# Computed minimum direct gap, electron affinity and ionisation energy for films that contain phosphorus

Using CP2K 2026.2 at the PBE+D4 level, we calculated the minimum direct gap, electron affinity and ionisation energy of 10 films that contain phosphorus. The table summarizes the results. The structures used here were obtained from an earlier relaxation with PBE.

\begin{tabular}{lrrrrr}
\hline
crystal & crystal structure & film & minimum direct gap (eV) & electron affinity (eV) & ionisation energy (eV) \\
\hline
Ga2SbP(11-20) & R3m & 8.3 Å & 1.07 & 3.926 & 4.85 \\
In2AsP(11-20) & R3m & 8.6 Å & 1.02 & 4.003 & 5.02 \\
GaBPN(11-20) & R3m & 9.6 Å & 0.92 & 4.152 & 5.08 \\
Al8SbAs4P2N(11-20) & – & 8 Å, N at the surface & 1.33 & 4.014 & 5.26 \\
Al9As2PN6(100) & – & 10 Å, P at the surface & 1.33 & 3.969 & 5.27 \\
Al5As3P2(11-20) & R3m & 6.0 Å & 0.36 & 5.004 & 5.33 \\
Al2InAs2P(100) & Imm2 & 8.2 Å & 1.65 & 4.122 & 5.39 \\
CuSi2P3(11-20) & P3m1 & 3.7 Å & 0.95 & 4.652 & 5.50 \\
AlGa4P5(100) & Imm2 & 5.8 Å & 0.83 & 5.067 & 5.62 \\
Al4GaP5(11-20) & R3m & 3.9 Å & 2.30 & 3.963 & 6.23 \\
\hline
\end{tabular}

Crystals with a larger minimum direct gap tend to have a smaller electron affinity. The trend does not hold for Al2InAs2P(100) and Ga2SbP(11-20). Although the minimum direct gap of Al2InAs2P(100) is larger (1.65 eV versus 1.07 eV), its electron affinity, 4.122 eV, is larger than that of Ga2SbP(11-20), 3.926 eV.